**Values of volume per atom and band gap obtained for crystals of space group R32**

The table below lists the volume per atom and band gap of 9 crystals of space group R32, as calculated with r2SCAN in the unnamed plane-wave code.

| crystal | volume per atom (Å³) | band gap (eV) |
|---|---|---|
| VW2N3 | 9.6 | 0.0 |
| MgNbAl2O6 | 9.4 | 0.0 |
| Ta3CN2 | 11.0 | 0.0 |
| VMo2N3 | 9.6 | 0.0 |
| In5Au6Bi | 22.9 | 0.0 |
| InAu5 | 18.1 | 0.0 |
| Nb3Al2W3 | 16.3 | 0.0 |
| SrSc2TiO6 | 12.6 | 2.6 |
| ScAlO3 | 10.1 | 5.0 |

The largest volume per atom in the table was that of In5Au6Bi (22.9 Å³), and the smallest was that of MgNbAl2O6 (9.4 Å³). Across these crystals, the band gap varied without any evident pattern with respect to the volume per atom.